### Density, formation energy and lattice parameter a for crystals of space group P4/mbm, as calculated

We list below the density, formation energy and lattice parameter a of 11 crystals of space group P4/mbm. None of these numbers is measured: all come from SevenNet-0 calculations run in SevenNet.

| crystal | density (g/cm³) | formation energy (eV/atom) | a (Å) |
|---|---|---|---|
| LiTaO3 | 6.747 | -2.66 | 5.425 |
| V3B2 | 5.828 | -0.74 | 5.729 |
| Mo3B2 | 8.890 | -0.48 | 6.069 |
| Ta3B2 | 14.702 | -0.70 | 6.209 |
| Nb3B2 | 7.747 | -0.65 | 6.233 |
| Ti2WSi2 | 7.427 | -0.74 | 6.607 |
| Ti2MoGe2 | 7.048 | -0.66 | 6.730 |
| Hf2Ni2Sn | 11.623 | -0.59 | 7.087 |
| Rb2ClF | 3.232 | -2.24 | 7.776 |
| Th3Si2 | 9.756 | -0.65 | 7.834 |
| Rb2BrF | 3.470 | -2.17 | 8.094 |

In most of the table, the density grows with the formation energy, so that a higher formation energy tends to come with a higher density. Mo3B2 and Ta3B2 go against this. Although Mo3B2 has the higher formation energy of the two (-0.48 eV/atom and -0.70 eV/atom), its density of 8.890 g/cm³ is lower than the 14.702 g/cm³ of Ta3B2.